**Calculated band gaps of crystals that contain gallium**

Below are 15 crystals that contain gallium with their band gaps. The values come from r2SCAN calculations run in GPAW. The crystal structures were relaxed beforehand with PBEsol. Unlike the other columns, the mean atomic mass needs no calculation. The formula fixes it.

```json
[
  {"crystal": "ScGa2InO6", "structure": "R3", "mean atomic mass (u)": 39.5, "band gap (eV)": 3.51},
  {"crystal": "GaInO3", "structure": "P6_3/mmc", "mean atomic mass (u)": 46.5, "band gap (eV)": 2.15},
  {"crystal": "Al2Ga4PN5", "structure": "P1", "mean atomic mass (u)": 36.2, "band gap (eV)": 1.92},
  {"crystal": "Al3Ga3As5P", "structure": "Cm", "mean atomic mass (u)": 58.0, "band gap (eV)": 1.75},
  {"crystal": "GaAlN2", "structure": "P4/mmm", "mean atomic mass (u)": 31.2, "band gap (eV)": 1.73},
  {"crystal": "ScGa2InN4", "structure": "P3m1", "mean atomic mass (u)": 44.4, "band gap (eV)": 1.52},
  {"crystal": "AlGaAg2O4", "structure": "P-3m1", "mean atomic mass (u)": 47.1, "band gap (eV)": 1.51},
  {"crystal": "GaAlSb2", "structure": "Cm", "mean atomic mass (u)": 85.1, "band gap (eV)": 0.90},
  {"crystal": "Ga2In4As5P", "structure": "C2", "mean atomic mass (u)": 83.7, "band gap (eV)": 0.38},
  {"crystal": "Al4Ga2SbAs5", "structure": "P3m1", "mean atomic mass (u)": 62.0, "band gap (eV)": 0.32},
  {"crystal": "Ga3Sb3As2N4", "structure": "P3m1", "mean atomic mass (u)": 65.0, "band gap (eV)": 0.00},
  {"crystal": "Li8Ga2Au4AsP", "structure": "Pm", "mean atomic mass (u)": 68.0, "band gap (eV)": 0.00},
  {"crystal": "Mn3GaCo4", "structure": "P4/mmm", "mean atomic mass (u)": 58.8, "band gap (eV)": 0.00},
  {"crystal": "GaIn3Te4", "structure": "I-42m", "mean atomic mass (u)": 115.6, "band gap (eV)": 0.00},
  {"crystal": "AlGaIn2O4", "structure": "P-3m1", "mean atomic mass (u)": 48.8, "band gap (eV)": 0.00}
]
```

Taken as a group, the 4 crystals that contain oxygen have a mean band gap of 1.79 eV. The remaining crystals have a mean of 0.77 eV. Where the band gap is larger, the mean atomic mass is mostly lower. Compare GaAlSb2 with Mn3GaCo4. With 0.90 eV against 0.00 eV, GaAlSb2 has the larger band gap. Its mean atomic mass, however, is higher, at 85.1 u against 58.8 u. Likewise, Ga2In4As5P has a larger band gap than AlGaIn2O4 (0.38 eV against 0.00 eV), while its mean atomic mass is higher (83.7 u against 48.8 u).